# Films that contain copper: surface energy and mean nearest-neighbour distance

This table gives 7 films that contain copper and their surface energy and mean nearest-neighbour distance. All values come from PBEsol calculations run in VASP.

| crystal | crystal structure | film | surface energy (J/m²) | mean nearest-neighbour distance (Å) |
|---|---|---|---|---|
| CuF2(010) | P2_1/c | 11.6 Å | 0.52 | 1.90 |
| SrCu2O3(100) | Cmmm | 7.8 Å | 0.90 | 1.98 |
| La2CuO4(100) | I4/mmm | 5.9 Å | 1.10 | 2.13 |
| NiCu2Sn(100) | Pmmn | 4.3 Å | 1.22 | 2.51 |
| Cu3Pt(111) | Cu3Au type | 10.6 Å | 1.71 | 2.57 |
| Cu2AgPt(110) | Pmm2 | 4.4 Å | 1.47 | 2.58 |
| Al3Cu(010) | R-3m | 7.0 Å | 1.16 | 2.59 |

The table shows a tendency. The larger the mean nearest-neighbour distance, the higher the surface energy, in most cases. The tendency does not hold for Al3Cu(010) and Cu3Pt(111). The mean nearest-neighbour distance of Al3Cu(010) is larger: 2.59 Å against 2.57 Å. But its surface energy is lower: 1.16 J/m² against 1.71 J/m². The surface energy of Cu3Pt(111) is 1.71 J/m². This is the highest value in the table. The surface energy of CuF2(010) is the lowest, at 0.52 J/m². The mean nearest-neighbour distance of Cu3Pt(111) and Al3Cu(010) is nearly the same (2.57 Å and 2.59 Å). Their surface energy values, 1.71 J/m² and 1.16 J/m², are clearly apart.